**Surface energy and mean nearest-neighbour distance for a set of films with (111) faces**

Using the chgnet package with CHGNet 0.3.0, the surface energy and mean nearest-neighbour distance were calculated for 6 films with (111) faces, and the table below gives the values.

| crystal | crystal structure | film | surface energy (J/m²) | mean nearest-neighbour distance (Å) |
|---|---|---|---|---|
| Fe(111) | bcc | 4.9 Å | 1.837 | 2.3664 |
| Co(111) | fcc | 16.0 Å | 1.340 | 2.4433 |
| Ni3Pd(111) | Cu3Au type | 4.2 Å | 1.466 | 2.4468 |
| Ni(111) | fcc | 6.0 Å | 1.770 | 2.4579 |
| Ti(111) | fcc | 9.5 Å | 0.619 | 2.7595 |
| Au(111) | fcc | 16.8 Å | 0.356 | 2.9102 |

In most cases, a crystal with a larger mean nearest-neighbour distance has a lower surface energy. Compared with Co(111), Ni(111) has the larger mean nearest-neighbour distance (2.4579 Å against 2.4433 Å). Even so, its surface energy is higher: 1.770 J/m² against 1.340 J/m². At one end of the range lies Au(111), with a mean nearest-neighbour distance of 2.9102 Å. At the other lies Fe(111), with 2.3664 Å.